Table of outward shift of the neighbours, defect formation energy and maximum shift of a host atom for point defects in crystals that contain germanium

For 13 point defects in crystals that contain germanium, outward shift of the neighbours, defect formation energy and maximum shift of a host atom were computed with PET-OMAD-S, using UPET, and are collected below.

| crystal | crystal structure | defect | mean outward shift of neighbours (Å) | defect formation energy (eV) | max. shift of a host atom (Å) |
|---|---|---|---|---|---|
| Si2GeC | P3m1 | Si vacancy (next to 4 Ge), cell of 31 atoms | -0.40 | -1.4 | 0.53 |
| PdPt7Si7Ge | Pm | Pt vacancy (site 5 of 7), cell of 31 atoms | -0.11 | 1.9 | 0.38 |
| In2GeTe4 | – | Ge-on-In antisite, sheet, cell of 28 atoms | -0.04 | 0.5 | 0.14 |
| Si2GeSn | P3m1 | Si-on-Ge antisite, cell of 36 atoms | -0.04 | 0.1 | 0.04 |
| Si11Ge5 | Pm | Si-on-Ge antisite (site 2 of 5), cell of 32 atoms | -0.03 | 0.0 | 0.04 |
| PdPtSiGe | Pm | Ge vacancy (next to 4 Pd, 2 Pt and 2 Si), cell of 31 atoms | -0.01 | 1.2 | 0.09 |
| Si4GeC3 | Cm | Si vacancy (site 1 of 4), cell of 31 atoms | -0.01 | 0.5 | 1.75 |
| Ti2Si3Ge | C2 | Si-on-Ti antisite (next to 3 Ge and 7 Si), cell of 36 atoms | 0.06 | 3.9 | 0.16 |
| SiGe2C | P3m1 | Ge-on-Si antisite (next to 4 C), cell of 32 atoms | 0.08 | 0.6 | 0.08 |
| SrPd2Ge2 | I4/mmm | Pd-on-Ge antisite, cell of 25 atoms | 0.13 | 0.7 | 0.17 |
| SiGe | Imm2 | Si vacancy (next to 2 Ge and 2 Si), −1% biaxial strain in the (001) plane, cell of 31 atoms | 0.18 | 2.3 | 0.84 |
| Si8GeC7 | Pm | Si vacancy (site 4 of 8), cell of 31 atoms | 0.28 | 5.8 | 0.47 |
| GeSn2C | R3m | Sn vacancy (3-fold site), cell of 27 atoms | 0.43 | 2.8 | 0.66 |

Of all entries, the Si vacancy in Si8GeC7 comes out with the highest defect formation energy (5.8 eV) and the Si vacancy in Si2GeC with the lowest defect formation energy (-1.4 eV). Crystals with a larger outward shift of the neighbours tend to have a higher defect formation energy as well, though not in every case. Compared with the Pt vacancy in PdPt7Si7Ge, the Si vacancy in Si4GeC3 has a larger outward shift of the neighbours, -0.01 Å against -0.11 Å, and nevertheless a lower defect formation energy, 0.5 eV against 1.9 eV. For the defect energies, atoms are exchanged with the pure elements and the defects are neutral.